### Crystals of three elements compared by density, density of states near the Fermi level, mean nearest-neighbour distance and formation energy

Below are 6 crystals of three elements with their density, density of states near the Fermi level, mean nearest-neighbour distance and formation energy, as calculated using GPAW 26.7.0 with PBEsol.

| crystal | structure | density (g/cm³) | DOS within 0.2 eV of the Fermi level (states/eV per atom) | mean nearest-neighbour distance (Å) | formation energy (eV/atom) |
|---|---|---|---|---|---|
| Cs4Si3S3 | Fmm2 | 3.5 | 0.26 | 2.739 | −0.55 |
| In2CuTe4 | I-4 | 6.2 | 0.51 | 2.616 | −0.19 |
| GaCd2Ni3 | P4/mmm | 9.6 | 0.50 | 2.559 | −0.16 |
| Al2GaCu2 | P3m1 | 5.7 | 0.31 | 2.464 | −0.13 |
| Al2GaNi2 | P3m1 | 5.9 | 0.27 | 2.419 | −0.57 |
| NaMoO2 | R-3m | 6.1 | 0.27 | 2.160 | −1.73 |

Density ranges from 3.5 g/cm³ for Cs4Si3S3 up to 9.6 g/cm³ for GaCd2Ni3. Where density is higher, density of states near the Fermi level is usually higher too. Against the tendency, NaMoO2 shows a higher density than Al2GaCu2 (6.1 g/cm³ vs. 5.7 g/cm³), while its density of states near the Fermi level is lower (0.27 states/eV per atom vs. 0.31 states/eV per atom). Averaged over the 3 crystals that contain gallium, the density is 7.1 g/cm³, against 5.3 g/cm³ for the rest.